For 11 crystals of space group R-3 that contain oxygen, the densities were calculated with PET-OMat-S in UPET and are given in the table. The mean atomic mass is not a calculated result but follows from the formula.

```
crystal    mean atomic mass (u)  density (g/cm³)
Li8WO6                       22             4.17
YScB2O6                      25             3.74
ScGaO3                       33             4.90
YAlO3                        33             4.73
CaPtB2O6                     35             5.34
ZrMnO3                       39             5.09
Mn3TeO6                      39             5.09
IrMo3O8                      51             7.83
HfNiO3                       57             8.23
BaSnO3                       61             6.00
La2HfPbO6                    76             7.61
```

Among the crystals listed, the density is highest for HfNiO3 at 8.23 g/cm³ and lowest for YScB2O6 at 3.74 g/cm³. Where the mean atomic mass is higher, the density is usually higher too. An exception is BaSnO3: its mean atomic mass is higher than that of IrMo3O8 (61 u against 51 u), yet its density is lower (6.00 g/cm³ against 7.83 g/cm³). BaSnO3 is less dense than IrMo3O8 even though its atoms are heavier. This is explained by the volume per atom, which is 16.8 Å³ for BaSnO3 and 10.7 Å³ for IrMo3O8.